## A worked example: mean nearest-neighbour distance, density of states near the Fermi level, formation energy and Fermi velocity in crystals that contain ruthenium

We calculated the mean nearest-neighbour distance, density of states near the Fermi level, formation energy and Fermi velocity of 10 crystals that contain ruthenium with AM05, running the calculations in SIESTA. The table gathers the results.

| crystal | structure | mean nearest-neighbour distance (Å) | DOS within 0.2 eV of the Fermi level (states/eV per atom) | formation energy (eV/atom) | mean Fermi velocity (×10⁵ m/s) |
|---|---|---|---|---|---|
| AgRu | CsCl type | 2.69 | 1.484 | 0.90 | 3.645 |
| AgRu | R-3m | 2.71 | 1.291 | 0.56 | 3.730 |
| AgRhRu2 | P3m1 | 2.61 | 1.062 | 0.17 | 3.640 |
| NiRuWMo | Pmm2 | 2.64 | 0.941 | 0.04 | 3.480 |
| AlRu2Mo | Heusler | 2.62 | 1.110 | -0.28 | 2.332 |
| TiRuSb | half-Heusler | 2.65 | 1.464 | -0.37 | 2.287 |
| NbAlNiRu | P4mm | 2.57 | 0.869 | -0.40 | 3.300 |
| TaAlNiRu | P4mm | 2.58 | 0.832 | -0.44 | 3.427 |
| YHfRu2 | P4/mmm | 2.81 | 0.393 | -0.51 | 7.055 |
| ScHfRu2 | P4/mmm | 2.75 | 0.430 | -0.67 | 6.324 |

A crystal with a higher Fermi velocity will, more often than not, also have a larger mean nearest-neighbour distance. AgRhRu2 and TiRuSb run against this tendency. AgRhRu2 has the higher Fermi velocity of the two (3.640 ×10⁵ m/s and 2.287 ×10⁵ m/s), while its mean nearest-neighbour distance is smaller (2.61 Å and 2.65 Å).